### Formation energy and lattice parameter a of crystals of space group Pmn2_1 that contain germanium

Calculations with LDA in VASP 6.6.1 were performed for 8 crystals of space group Pmn2_1 that contain germanium, and the resulting formation energy and lattice parameter a are collected in the table below. The mean atomic mass is included for reference. It is obtained from the formula, not from the calculations.

| crystal | formation energy (eV/atom) | mean atomic mass (u) | a (Å) |
|---|---|---|---|
| Ti2Ni2SiGe | -0.85 | 52.31 | 3.63 |
| Zr2Ni2SiGe | -0.94 | 66.76 | 3.79 |
| ZrNiGe2 | -0.53 | 73.79 | 3.87 |
| NiPdGe2 | -0.41 | 77.59 | 3.49 |
| Hf2Ni2SiGe | -0.90 | 95.85 | 3.76 |
| NiPtGe2 | -0.43 | 99.76 | 3.58 |
| PdPtGe2 | -0.53 | 111.69 | 3.64 |
| Pd2GePb | -0.39 | 123.17 | 3.54 |

A larger lattice parameter a tends to go with a lower formation energy in this table. ZrNiGe2 and Hf2Ni2SiGe run against this tendency. Although ZrNiGe2 has the larger lattice parameter a (3.87 Å, compared with 3.76 Å for Hf2Ni2SiGe), its formation energy of -0.53 eV/atom is higher than the -0.90 eV/atom of Hf2Ni2SiGe. ZrNiGe2 is found to have the largest lattice parameter a in the table (3.87 Å), while NiPdGe2 has the smallest (3.49 Å). Along Ti2Ni2SiGe 3.63 Å, Zr2Ni2SiGe 3.79 Å, Hf2Ni2SiGe 3.76 Å, where only one element moves down its group, the lattice parameter a does not follow a single direction. Taken together, the 3 crystals that contain palladium give a mean lattice parameter a of 3.56 Å, the remaining ones a mean of 3.73 Å.